**Log entry, crystals that contain germanium: formation energy, density and mean nearest-neighbour distance**

The table below lists the formation energy, density and mean nearest-neighbour distance of 11 crystals that contain germanium, all calculated with PET-OMat-S in UPET 0.3.1.

| crystal | structure | formation energy (eV/atom) | density (g/cm³) | mean nearest-neighbour distance (Å) |
|---|---|---|---|---|
| Hf4Si3Ge | P2/m | -0.461 | 9.98 | 2.704 |
| VGe2 | P6_222 | -0.159 | 7.31 | 2.599 |
| Mn6GeSn | P4/mmm | 0.001 | 8.37 | 2.581 |
| Mo5Ge3 | P6_3/mcm | -0.001 | 9.38 | 2.561 |
| SiGeSn | Imm2 | 0.103 | 4.64 | 2.506 |
| Ni2Pt6Si3Ge | Pm | -0.523 | 13.69 | 2.400 |
| VCo4Ge | Pmc2_1 | -0.153 | 8.76 | 2.395 |
| Si4Ge | C2/m | 0.009 | 2.93 | 2.375 |
| CoPtSiGe | P2_1/m | -0.494 | 10.30 | 2.370 |
| HfSiGeSn3N8 | Pm | -0.278 | 5.86 | 1.912 |
| GeSnC14 | P-42m | 0.994 | 4.88 | 1.682 |

If you sort by formation energy, you will see the density fall as the formation energy rises for most of the crystals, though not for every one. Take Mo5Ge3 (formation energy -0.001 eV/atom, density 9.38 g/cm³) and HfSiGeSn3N8 (formation energy -0.278 eV/atom, density 5.86 g/cm³). The first has the higher formation energy, but its density is higher, which goes against the trend. The highest formation energy belongs to GeSnC14, with 0.994 eV/atom, and the lowest formation energy to Ni2Pt6Si3Ge, with -0.523 eV/atom.